A table of formation energy, mean nearest-neighbour distance and minimum optical phonon frequency for crystals of three elements

For this table we took 14 crystals of three elements and ran PBE+D3 calculations in CP2K to get their formation energy, mean nearest-neighbour distance and minimum optical phonon frequency. The mean atomic mass column came from the formulas, not from the calculations.

| crystal | structure | formation energy (eV/atom) | mean nearest-neighbour distance (Å) | mean atomic mass (u) | min. optical phonon at Γ (cm⁻¹) |
|---|---|---|---|---|---|
| ZnAlC | half-Heusler | 0.8094 | 2.280 | 34.8 | 162 |
| Ge2CO2 | I-4m2 | -0.6114 | 1.857 | 37.9 | 168 |
| GaAlP2 | P3m1 | -0.5652 | 2.373 | 39.7 | 123 |
| CsRbH2 | R-3m | -0.1834 | 3.075 | 55.1 | 41 |
| In2BP3 | I-4m2 | 0.0160 | 2.321 | 55.6 | 50 |
| GaAlAs2 | P3m1 | -0.4087 | 2.472 | 61.6 | 61 |
| K4HI3 | P4/mmm | -1.2980 | 3.162 | 67.3 | -174 |
| Al2TeSe2 | R-3m | -0.6576 | 2.581 | 67.9 | -41 |
| K2IBr | P4/mmm | -1.8678 | 3.612 | 71.2 | 32 |
| In2AsP | P3m1 | -0.2524 | 2.599 | 83.9 | 37 |
| GaAlSb2 | P3m1 | -0.1498 | 2.680 | 85.1 | 67 |
| In2SbP | P3m1 | -0.1459 | 2.653 | 95.6 | 28 |
| In2SbAs | P3m1 | -0.1589 | 2.721 | 106.6 | 33 |
| BiSbSe3 | R3m | -0.3296 | 2.889 | 113.5 | 49 |

Looking down the minimum optical phonon frequency column, Ge2CO2 came out on top with 168 cm⁻¹, while K4HI3 was at the other end with -174 cm⁻¹. Crystals whose minimum optical phonon frequency was higher usually had a mean nearest-neighbour distance that was smaller, with some exceptions. One exception was CsRbH2 against Al2TeSe2. CsRbH2 had the higher minimum optical phonon frequency (41 cm⁻¹ against -41 cm⁻¹), yet its mean nearest-neighbour distance was larger, 3.075 Å against 2.581 Å. Likewise, when we put BiSbSe3 next to In2SbP, BiSbSe3 had the higher minimum optical phonon frequency at 49 cm⁻¹ compared with 28 cm⁻¹, but for mean nearest-neighbour distance it was the other way round from what the trend suggested, with 2.889 Å for BiSbSe3 being larger than 2.653 Å for In2SbP. Along GaAlP2 123 cm⁻¹, GaAlAs2 61 cm⁻¹, GaAlSb2 67 cm⁻¹, where one element moved down a group, the minimum optical phonon frequency changed direction along the way.

As we went through the phonon table, we read each negative frequency as an imaginary one. That pointed to a structure that was not stable in this form.